## Table of band gaps for crystals of space group R3m that contain nitrogen

For 7 crystals of space group R3m that contain nitrogen, we report the band gaps as obtained from calculations with WC, run in FLEUR. The calculations start from crystal structures that had previously been relaxed with PBEsol. Unlike the other columns, the mean atomic mass is not calculated in these runs. It is derived from the formula alone.

```
crystal,mean atomic mass (u),band gap (eV)
InBN2,38.41,0.8
TaVCN,64.48,0.0
ScGaN2,35.67,2.1
Al2PN,24.74,0.0
YSc3In3N7,47.59,1.0
YSc3Ga3N7,37.93,0.6
YSc3Al3N7,28.77,0.2
```

In the series YSc3Al3N7 0.2 eV, YSc3Ga3N7 0.6 eV, YSc3In3N7 1.0 eV, where only one element changes as it moves down its group, the band gap rises at every step. In this table, the mean atomic mass and the band gap show no clear relation to each other.